**Point defects in crystals that contain iron, density of states near the Fermi level and maximum atomic spin moment**

I ran r2SCAN calculations in VASP for 13 point defects in crystals that contain iron, and the table collects their density of states near the Fermi level and maximum atomic spin moment. Before these calculations, the structures had been relaxed with PBEsol.

| crystal | crystal structure | defect | DOS within 0.4 eV of the Fermi level (states/eV per atom) | max. spin moment of an atom (μB) |
|---|---|---|---|---|
| FeCo | CsCl type | Ru-doped, cell of 32 atoms | 0.45 | 3.0 |
| FeNi3 | P4/mmm | 25% Ga, +2.4% biaxial strain in the (001) plane | 0.59 | 3.1 |
| Fe6NiPt | P4/mmm | Ni-on-Pt antisite, cell of 32 atoms | 0.68 | 3.0 |
| Li3Fe3TeO8 | R-3m | 12.5% P | 0.26 | 3.2 |
| FeBi2 | I4/mcm | Sn-doped, cell of 24 atoms | 0.64 | 2.8 |
| AlFeCo2 | P4/mmm | 25% Mo | 0.37 | 3.0 |
| FeNiPt2 | P4/mmm | 12.5% Co | 0.64 | 3.4 |
| FeCo5 | P-6m2 | 25% Mn | 0.89 | 3.2 |
| FeAg3C6N6 | P-31m | P-doped, cell of 32 atoms | 0.14 | 0.9 |
| ScFe2 | P6_3/mmc | 12.5% Cu | 0.67 | 2.3 |
| AlGaFe3 | R-3m | 16.7% Cd | 0.58 | 2.3 |
| Fe2As | P4/nmm | Zn-doped, cell of 24 atoms | 0.77 | 2.8 |
| TaFe2 | cubic Laves | Nb-doped, cell of 24 atoms | 0.96 | 2.2 |

I looked for a link between density of states near the Fermi level and maximum atomic spin moment here and did not find a clear one.